Computed surface energy and mean nearest-neighbour distance for films that contain hafnium

The table below lists the surface energy and mean nearest-neighbour distance of 14 films that contain hafnium. I calculated all values with PET-OMAD-S in UPET.

| crystal | crystal structure | film | surface energy (J/m²) | mean nearest-neighbour distance (Å) |
|---|---|---|---|---|
| HfTiO4(100) | I-4m2 | 7.8 Å | 0.8 | 1.89 |
| HfNF(110) | half-Heusler | 9.1 Å | 1.1 | 2.14 |
| HfO2(101) | P4_2/nmc | 11.7 Å | 1.2 | 2.05 |
| HfMoN2(11-20) | P-6m2 | 7.2 Å | 1.3 | 2.06 |
| HfGe2(001) | Cmcm | 9.4 Å | 1.4 | 2.63 |
| HfPtSi2(100) | Pmn2_1 | 4.1 Å | 1.4 | 2.49 |
| HfTi2CN2(010) | Imm2 | 6.5 Å | 1.7 | 2.11 |
| HfTiC2(010) | Pmmn | 9.1 Å | 1.9 | 2.17 |
| Hf4ZnSi(100) | I422 | 9.9 Å | 2.3 | 2.68 |
| ZrHfO4(001) | P2_1 | 10.4 Å | 2.3 | 2.03 |
| HfRu(110) | CsCl type | 6.9 Å | 2.4 | 2.72 |
| HfTiN(100) | Pmn2_1 | 4.7 Å | 2.4 | 2.01 |
| Hf5C2N3(100) | R-3m | 8.3 Å | 3.7 | 2.13 |
| HfTaC2(10-10) | R-3m | 4.6 Å | 4.1 | 2.09 |

I find the largest mean nearest-neighbour distance for HfRu(110) (2.72 Å) and the smallest for HfTiO4(100) (1.89 Å). In this table I find no clear relation between the mean nearest-neighbour distance and the surface energy. For HfTi2CN2(010) the mean nearest-neighbour distance is 2.11 Å, for Hf5C2N3(100) it is 2.13 Å, nearly the same value. The surface energy, in contrast, is 1.7 J/m² for HfTi2CN2(010) and 3.7 J/m² for Hf5C2N3(100).